The table lists the lattice parameter a and density of states near the Fermi level of 10 crystals of space group F-43m, calculated with PBE in CP2K.

| crystal | a (Å) | DOS within 0.2 eV of the Fermi level (states/eV per atom) |
|---|---|---|
| Li2GaIr | 5.998 | 0.298 |
| Li2GaPt | 6.079 | 0.343 |
| Li2GaAu | 6.239 | 0.298 |
| Ni2AgSn | 6.267 | 0.661 |
| InNiPd2 | 6.302 | 0.575 |
| Li2PtSb | 6.390 | 0.319 |
| Li2InPt | 6.390 | 0.363 |
| ScZrPt4 | 7.523 | 0.709 |
| KSrNbWO6 | 8.030 | 0.236 |
| SrTiNbSnO6 | 8.036 | 0.269 |

When the crystals are ordered by lattice parameter a, the values of the density of states near the Fermi level show no clear trend. A mean density of states near the Fermi level of 0.324 states/eV per atom is obtained for the 5 crystals that contain lithium, compared with 0.490 states/eV per atom for the others.